A table of crystals that contain molybdenum: minimum direct gaps

Using optB88-vdW in CP2K, we calculated the minimum direct gaps of 8 crystals that contain molybdenum, and the results are collected in the table below. The structures used here come from an earlier relaxation with rev-vdW-DF2, a different method from the one used for the values. The mean atomic mass in the table is not a calculated result, but follows directly from each formula.

```
crystal      structure  mean atomic mass (u)  minimum direct gap (eV)
W2Mo2Te5Se3       P3m1                   120                    0.369
WMo3Te5Se3        P3m1                   112                    0.829
WMo3Te8           Pmm2                   124                    0.833
WMo3Te8           Imm2                   124                    0.912
W3MoSe7S          P3m1                   103                    1.139
WMoSe4           P-3m1                    99                    1.250
MoSeS           P6_3mc                    69                    1.563
WMoO6               Pm                    47                    2.276
```

The mean atomic mass and the minimum direct gap pull in opposite directions for most of these crystals, a higher mean atomic mass generally coming with a smaller minimum direct gap. One pair that breaks the pattern is WMo3Te8 (Imm2) and WMo3Te5Se3. Although WMo3Te8 (Imm2) has a higher mean atomic mass (124 u, compared with 112 u for WMo3Te5Se3), its minimum direct gap is larger (0.912 eV, compared with 0.829 eV). Of all the crystals here, WMoO6 has the largest minimum direct gap, at 2.276 eV, and W2Mo2Te5Se3 the smallest minimum direct gap, at 0.369 eV.